The table lists the calculated band gaps of 18 crystals of space group Imm2, obtained with HSE06@PBE in GPAW. Before the calculations, each structure was relaxed with r2SCAN. The mean atomic mass is not computed but derived from the chemical formula.

\begin{tabular}{lrr}
\hline
crystal & mean atomic mass (u) & band gap (eV) \\
\hline
AlGa4Sb5 & 91.47 & 0.9 \\
Mg2CdWSe6 & 81.87 & 0.9 \\
CsRbPdIBr5 & 94.58 & 1.1 \\
Al3AsPN & 33.47 & 1.2 \\
AlIn2SbP2 & 73.39 & 1.3 \\
Al2GaSb3 & 81.49 & 1.3 \\
Al4GaSb5 & 78.65 & 1.5 \\
SiC2 & 17.37 & 2.1 \\
Hg2SiH2O5 & 51.13 & 2.4 \\
As3N5 & 36.85 & 2.4 \\
Si2SnPbO8 & 42.51 & 3.1 \\
MgZn2O3 & 33.84 & 3.3 \\
AlGa2N3 & 34.74 & 3.8 \\
Cd2SiH2O5 & 33.49 & 3.9 \\
NaNO2 & 17.25 & 4.3 \\
Zn2SiH2O5 & 24.09 & 5.3 \\
BaSrHf2O6 & 67.79 & 5.7 \\
Mg2SiH2O5 & 15.87 & 6.2 \\
\hline
\end{tabular}

For Zn2SiH2O5 5.3 eV, Cd2SiH2O5 3.9 eV, Hg2SiH2O5 2.4 eV, where only one element changes down a group, each step decreases the band gap. Crystals with a higher mean atomic mass tend to have a smaller band gap. One exception is BaSrHf2O6, whose mean atomic mass (67.79 u) is higher than that of SiC2 (17.37 u) while its band gap (5.7 eV) is larger than that of SiC2 (2.1 eV). With almost equal mean atomic mass (17.37 u vs. 17.25 u), SiC2 and NaNO2 still differ clearly in band gap (2.1 eV vs. 4.3 eV). Calculations of this kind do not establish that each of these crystals can be prepared, and some are purely hypothetical.